**Computed densities of states near the Fermi level of crystals of space group P4/mmm**

The values below were calculated, not measured. They cover densities of states near the Fermi level for 14 crystals of space group P4/mmm and were obtained with LDA in VASP. The structures used here came from an earlier relaxation with r2SCAN. Unlike the other columns, the mean atomic mass followed directly from the formula.

```
crystal,mean atomic mass (u),DOS within 0.2 eV of the Fermi level (states/eV per atom)
Sr2HfNbO6,54.26,0.23
Sr2TiNbO6,41.20,0.21
Sc3AuRu2,89.00,0.42
ZrNbPb2O6,69.45,0.36
LuGa5Co,83.22,0.29
InAg6Sn,110.09,0.31
Sr2ZrNbO6,45.54,0.22
NiW,121.27,0.92
Mg2TaPt3,135.80,0.42
In4CoPd,104.11,0.63
In4NiPd,104.07,0.45
TiTaC2,63.21,0.31
TiAl2Ru3,67.51,0.67
CoCuSn4,99.55,0.46
```

A tendency showed between mean atomic mass and density of states near the Fermi level: the two mostly rose together. InAg6Sn and TiAl2Ru3 did not fit the tendency. InAg6Sn had the higher mean atomic mass, 110.09 u against 67.51 u, and still the lower density of states near the Fermi level, 0.31 states/eV per atom against 0.67 states/eV per atom. Averaged over the 3 crystals that contain strontium, the density of states near the Fermi level was 0.22 states/eV per atom. For the rest it was 0.48 states/eV per atom.